# Crystals that contain indium: minimum direct gap and density

The table lists the minimum direct gap and density of 10 crystals that contain indium, calculated with LAK in VASP 6.6.1. The mean atomic mass needs no calculation beyond the formula.

| crystal | structure | mean atomic mass (u) | minimum direct gap (eV) | density (g/cm³) |
|---|---|---|---|---|
| InAs | wurtzite | 95 | 0.3 | 5.2 |
| AlIn4As5 | R3m | 86 | 0.6 | 5.0 |
| In2AsP | R3m | 84 | 0.6 | 4.9 |
| In3BN4 | R-3m | 51 | 0.9 | 7.6 |
| Ga2InN3 | Imm2 | 49 | 1.2 | 6.2 |
| Y2ScInN4 | I-4m2 | 49 | 1.4 | 5.9 |
| Ga4InN5 | I-4m2 | 46 | 1.5 | 6.1 |
| AlInCdO4 | R3m | 45 | 1.7 | 6.0 |
| Al2InAs3 | I-4m2 | 66 | 1.8 | 4.3 |
| AlInO3 | P6_3/mmc | 38 | 3.5 | 5.7 |

Of all entries, AlInO3 has the largest minimum direct gap (3.5 eV) and InAs the smallest (0.3 eV). In most cases, the crystals with the larger minimum direct gap have the lower mean atomic mass.

Against this tendency, Al2InAs3 has a larger minimum direct gap than Ga2InN3 (1.8 eV against 1.2 eV) and yet a higher mean atomic mass (66 u against 49 u). The 4 crystals that contain aluminium have a mean minimum direct gap of 1.9 eV, the others one of 1.0 eV.